**Effective hole mass, volume per atom and formation energy of crystals of space group P4mm**

In this exercise we look at 7 crystals of space group P4mm. Their effective hole mass, volume per atom and formation energy were calculated with r2SCAN, using VASP 6.6.1, and are listed in the table.

| crystal | hole mass (mₑ) | volume per atom (Å³) | formation energy (eV/atom) |
|---|---|---|---|
| BaTiPb2O6 | 1.7 | 14.720 | -2.2377 |
| SnPbI2F2 | 1.2 | 26.991 | -1.6281 |
| PbZrO3 | 0.6 | 14.572 | -2.7767 |
| Rb2Mg2SbP | 0.6 | 30.384 | -0.7250 |
| ZrSnO3 | 0.5 | 14.480 | -2.6384 |
| ZrTiSn2O6 | 0.5 | 13.661 | -2.5602 |
| Na2Mg2SbP | 0.5 | 24.204 | -0.6803 |

In most cases, a crystal with a higher formation energy also has a larger volume per atom. The tendency does not hold for ZrTiSn2O6 and PbZrO3: ZrTiSn2O6 has the higher formation energy, -2.5602 eV/atom against -2.7767 eV/atom, but a smaller volume per atom, 13.661 Å³ against 14.572 Å³. Looking at the volume per atom column, the largest value belongs to Rb2Mg2SbP (30.384 Å³) and the smallest to ZrTiSn2O6 (13.661 Å³).